## Crystals that contain oxygen: density and band gap

This entry collects density and band gap of 8 crystals that contain oxygen. We calculated everything with BLYP+D4, using the unnamed plane-wave code.

```
crystal                    density (g/cm³)  band gap (eV)
SrBi2O6 (P-31m)                      6.858          1.036
SrBiSbO6 (P312)                      6.146          1.500
SrSb2O6 (P-31m)                      5.359          2.754
LaAlO3 (cubic perovskite)            6.480          3.723
SiO2 (rutile)                        4.211          5.459
SiO2 (C2)                            1.942          5.750
SiO2 (P1)                            1.942          5.751
SiO2 (I4_1/amd)                      3.846          6.202
```

In most cases the crystal with the higher density has the smaller band gap. Compare SiO2 (I4_1/amd) with SiO2 (C2): density is 3.846 g/cm³ and 1.942 g/cm³, band gap is 6.202 eV and 5.750 eV. So SiO2 (I4_1/amd) has the higher density but the larger band gap. On average, the density is 2.985 g/cm³ for the 4 crystals that contain silicon and 6.211 g/cm³ for the others.